### Results for crystals of space group Pc: maximum zone-centre phonon frequency without LO shift, minimum optical phonon frequency and formation energy

In the table, calculated values of the maximum zone-centre phonon frequency without LO shift, minimum optical phonon frequency and formation energy are given for 6 crystals of space group Pc. The calculations were performed with VASP at the PBE level. The mean atomic mass is not a result of the calculations but follows directly from the chemical formula.

| crystal | mean atomic mass (u) | max. phonon at Γ, no LO shift (cm⁻¹) | min. optical phonon at Γ (cm⁻¹) | formation energy (eV/atom) |
|---|---|---|---|---|
| TaNbAsP | 94.94 | 368.6 | 115.06 | −0.7838 |
| Fe2SbAsS2 | 62.08 | 442.1 | 116.73 | −0.3835 |
| ZrWN2O2 | 55.85 | 820.5 | 115.49 | −1.6954 |
| HfVO4 | 48.90 | 718.5 | 121.53 | −2.9089 |
| HfTiO4 | 48.39 | 757.6 | 122.23 | −3.2937 |
| ZrTiO4 | 33.85 | 749.1 | 135.54 | −3.2400 |

Where the minimum optical phonon frequency is higher, the mean atomic mass is mostly lower. Fe2SbAsS2 goes against this: its minimum optical phonon frequency is higher than that of ZrWN2O2 (116.73 cm⁻¹ against 115.49 cm⁻¹), yet its mean atomic mass is higher (62.08 u against 55.85 u).